## Fermi velocities of crystals of three elements

Calculated Fermi velocities of 19 crystals of three elements are given below. Method: LDA (VWN). Program: FLEUR. Structures: relaxed with LDA prior to these calculations. Mean atomic mass: from the formula, not from the calculations.

```
crystal	structure	mean atomic mass (u)	mean Fermi velocity (×10⁵ m/s)
AgAuSb2	Cmmm	137.1	12.08
PdGeAs	half-Heusler	84.7	7.28
CdSnTe2	R-3m	121.6	6.92
NiGeAs	half-Heusler	68.7	6.28
HfWC2	R-3m	96.6	6.22
NbRuN2	R-3m	55.5	5.73
Mn2AuPd	Heusler	103.3	5.30
CuGeAs	half-Heusler	70.4	5.28
Cu2AsBr	R3m	70.5	5.16
NbCrN2	R-3m	43.2	5.13
NbAlN2	R-3m	37.0	4.60
NbAlRu2	P4/mmm	80.5	4.52
NiIrSi2	P4mm	76.8	4.37
Al2AsN	P4/mmm	35.7	3.74
MnCdTe2	P-3m1	105.6	3.61
NiAu2Pt	P-6m2	161.9	3.45
CoNiSi2	P4mm	43.4	3.42
NbNiSi	half-Heusler	59.9	3.23
Au2PtIr	P-6m2	195.3	3.09
```

The highest Fermi velocity belongs to AgAuSb2, at 12.08 ×10⁵ m/s. The lowest belongs to Au2PtIr, at 3.09 ×10⁵ m/s. The data show no clear dependence of Fermi velocity on mean atomic mass. Crystals that contain silicon (3 of them) average 3.67 ×10⁵ m/s in Fermi velocity. The remaining crystals average 5.52 ×10⁵ m/s.